### Computed distance to the site's neighbours and change in volume per atom of selected point defects in crystals that contain gallium

The table lists the distance to the site's neighbours and change in volume per atom of 9 point defects in crystals that contain gallium, calculated with SevenNet-l3i5 in SevenNet 0.13.0.

```
crystal      crystal structure                      defect  mean distance to neighbours (Å)  change in volume (%)
AlGa4P5                   Imm2                       20% C                             2.06               -10.005
AlGa3Sb4                 P-43m                    12.5% Ge                             2.52                -3.382
AlGa4InAs6                P3m1                     4.17% S                             2.52                -0.355
ScAlGa2N4                P-42m  Co-doped, cell of 32 atoms                             1.99                 0.127
GaIn2P3                  I-4m2   S-doped, cell of 30 atoms                             2.63                 0.466
Al3Ga2SbAs4                R3m  Sn-doped, cell of 30 atoms                             2.75                 1.903
GaAs               zinc blende                    12.5% Sb                             2.68                 4.024
GaN                   wurtzite                    12.5% Cl                             2.40                11.698
Al2GaB2N5                  R3m                      25% Si                             1.77                14.548
```

For the crystals listed, the distance to the site's neighbours shows no clear dependence on the change in volume per atom. If the table is divided, the 3 crystals that contain nitrogen give a mean distance to the site's neighbours of 2.05 Å, and the others give 2.53 Å.